For 10 crystals that contain indium, the table reports the estimated Vickers hardness, longitudinal speed of sound and transverse speed of sound, computed at the PET-OMat-S level in UPET.

| crystal | structure | estimated Vickers hardness (GPa) | longitudinal speed of sound (km/s) | transverse speed of sound (km/s) |
|---|---|---|---|---|
| AlGaIn3As4P | Cm | 5 | 4.5 | 2.5 |
| AlGaIn2N4 | P-42m | 12 | 6.6 | 3.7 |
| Al3In5Sb6AsP | Pm | 3 | 3.9 | 2.2 |
| GaIn2As2P | P3m1 | 4 | 4.3 | 2.4 |
| InAs | zinc blende | 4 | 4.0 | 2.2 |
| Al3InP4 | P-43m | 6 | 6.6 | 3.7 |
| GaIn2N3 | Cm | 10 | 5.8 | 3.2 |
| Ga2In3Sb4As | Imm2 | 3 | 3.6 | 2.0 |
| AlGaInP3 | P3m1 | 6 | 5.8 | 3.3 |
| Al5InAs3P3 | Cm | 6 | 6.0 | 3.4 |

As a tendency, the transverse speed of sound is higher for crystals whose longitudinal speed of sound is higher. Averaged over the 6 crystals that contain arsenic, the longitudinal speed of sound is 4.4 km/s, while the remaining crystals average 6.2 km/s.